Table of electron affinity, minimum direct gap and ionisation energy for films that contain mercury

The table below lists electron affinity, minimum direct gap and ionisation energy for 6 films that contain mercury, calculated with HSEsol in VASP 6.6.1. Structural relaxation was done beforehand with PBEsol.

<table>
<tr><th>crystal</th><th>crystal structure</th><th>film</th><th>electron affinity (eV)</th><th>minimum direct gap (eV)</th><th>ionisation energy (eV)</th></tr>
<tr><td>ZnHgS2(11-20)</td><td>P3m1</td><td>3.9 Å</td><td>3.55</td><td>3.23</td><td>6.775</td></tr>
<tr><td>HgCdTe2(100)</td><td>Pmn2_1</td><td>4.6 Å</td><td>3.29</td><td>2.60</td><td>5.888</td></tr>
<tr><td>MgHgTeSe(11-20)</td><td>P3m1</td><td>8.9 Å</td><td>4.26</td><td>2.03</td><td>6.284</td></tr>
<tr><td>Hg2SeS(11-20)</td><td>P3m1</td><td>6.4 Å</td><td>4.28</td><td>1.99</td><td>6.253</td></tr>
<tr><td>Zn3Hg3Te2Se4(100)</td><td>–</td><td>11 Å, Te at the surface</td><td>4.17</td><td>1.17</td><td>5.337</td></tr>
<tr><td>HgTe(110)</td><td>zinc blende</td><td>11.5 Å</td><td>4.35</td><td>0.95</td><td>5.301</td></tr>
</table>

Broadly, a larger electron affinity comes with a smaller minimum direct gap in this table, although the pattern is not strict. ZnHgS2(11-20) and HgCdTe2(100) go against this tendency. ZnHgS2(11-20) has the larger electron affinity (3.55 eV against 3.29 eV), yet its minimum direct gap is larger (3.23 eV against 2.60 eV). Averaged over the 3 crystals that contain selenium, the electron affinity is 4.24 eV. For the rest it is 3.73 eV. The largest electron affinity in the table belongs to HgTe(110) (4.35 eV), the smallest to HgCdTe2(100) (3.29 eV).